For 7 films with (110) faces, we calculated the surface energy, mean nearest-neighbour distance and minimum direct gap. The calculations used PBEsol+D3 and were carried out in SIESTA.

```
crystal       crystal structure    film  surface energy (J/m²)  mean nearest-neighbour distance (Å)  minimum direct gap (eV)
Zn2CdO3(110)             Cmc2_1  10.1 Å                    1.4                                 1.97                    0.917
ZnO(110)            zinc blende   8.1 Å                    1.6                                 1.92                    1.465
AlAs(110)           zinc blende  22.3 Å                    1.0                                 2.45                    1.492
ZnS(110)            zinc blende   7.7 Å                    0.8                                 2.28                    2.808
RbI(110)              CsCl type  12.3 Å                    0.3                                 3.75                    3.337
ZnF2(110)                rutile   6.8 Å                    0.8                                 1.97                    3.731
RbCl(110)             CsCl type   8.2 Å                    0.4                                 3.34                    4.608
```

At the top of the minimum direct gap scale sits RbCl(110), with 4.608 eV. At the bottom sits Zn2CdO3(110), with 0.917 eV. In most cases, the crystals with the higher surface energy show the smaller minimum direct gap. ZnO(110) and Zn2CdO3(110) break the pattern. The surface energy of ZnO(110), 1.6 J/m², is higher than the 1.4 J/m² of Zn2CdO3(110). Even so, its minimum direct gap is larger: 1.465 eV against 0.917 eV.